## Crystals that contain silicon compared by isotopically pure lattice thermal conductivity at 300 K and density

UPET 0.3.1 calculations at the PET-MAD-S 1.6+D3(BJ) level gave the isotopically pure lattice thermal conductivity at 300 K and density of the 10 crystals that contain silicon listed here.

```
crystal	structure	lattice thermal conductivity at 300 K, single isotopes (W/(m K))	density (g/cm³)
HfSiSn2O8	Cmmm	15.14	7.23
SiGeSn2O8	Cmmm	28.94	6.33
ZrHfSi2O8	I-4m2	18.49	5.82
GeSiC2	P-4m2	356.29	4.70
ZrSiO4	I4_1/amd	24.00	4.67
SiSn	wurtzite	66.85	4.51
NiSi3P4	I-42m	27.87	3.26
SiC	zinc blende	560.83	3.25
SiC	P6_3mc	420.90	3.25
SiC	wurtzite	549.40	3.24
```

SiC (zinc blende) has the highest isotopically pure lattice thermal conductivity at 300 K in the table (560.83 W/(m K)), and HfSiSn2O8 has the lowest (15.14 W/(m K)). As a rule, a higher density goes with a lower isotopically pure lattice thermal conductivity at 300 K in this table. Compare GeSiC2 and NiSi3P4: the density is 4.70 g/cm³ against 3.26 g/cm³, the isotopically pure lattice thermal conductivity at 300 K 356.29 W/(m K) against 27.87 W/(m K), so GeSiC2 combines a higher density with an isotopically pure lattice thermal conductivity at 300 K that is higher. NiSi3P4 and SiC (wurtzite) have nearly the same density (3.26 g/cm³ and 3.24 g/cm³) but clearly different isotopically pure lattice thermal conductivity at 300 K: 27.87 W/(m K) against 549.40 W/(m K). The isotopically pure lattice thermal conductivity at 300 K averages 471.86 W/(m K) over the 4 crystals that contain carbon and 30.21 W/(m K) over all others.